## Calculated band gap on the k-point mesh and net spin moment per atom of crystals of three elements

Using r2SCAN as implemented in VASP 6.6.1, the band gap on the k-point mesh and net spin moment per atom were computed for 9 crystals of three elements. The table summarizes these values. The crystal structures were relaxed beforehand with a different method, PBE+U. Zero stands for any gap under 0.1 eV. The column for mean atomic mass comes from the chemical formula alone and not from the calculations.

| crystal | structure | gap on the k-point mesh (eV) | mean atomic mass (u) | net moment per atom (μB) |
|---|---|---|---|---|
| Hf9MnO20 | C2/m | 1.25 | 66 | 0.10 |
| LaFeO3 | R-3c | 1.85 | 49 | 0.00 |
| Mn3ReO6 | P-1 | 0.00 | 45 | 0.40 |
| Fe6HgO8 | Fm-3m | 0.00 | 44 | 1.47 |
| Mn2Ga2O5 | Ima2 | 1.00 | 37 | 0.00 |
| CaCo2O3 | Pmmn | 1.22 | 34 | 0.00 |
| Fe3OF5 | C2/m | 0.00 | 31 | 0.07 |
| K2Mn4O9 | P4_2/m | 0.53 | 29 | 0.80 |
| CaCrF5 | C2/c | 2.64 | 27 | 0.00 |

As a rule, though not without exceptions, the crystals whose band gap on the k-point mesh is larger are those whose net spin moment per atom is smaller. A case that does not fit is that of Hf9MnO20 and Mn2Ga2O5. The band gap on the k-point mesh is 1.25 eV for Hf9MnO20 and 1.00 eV for Mn2Ga2O5, and the net spin moment per atom is 0.10 μB and 0.00 μB, so the crystal with the larger band gap on the k-point mesh here has the larger net spin moment per atom.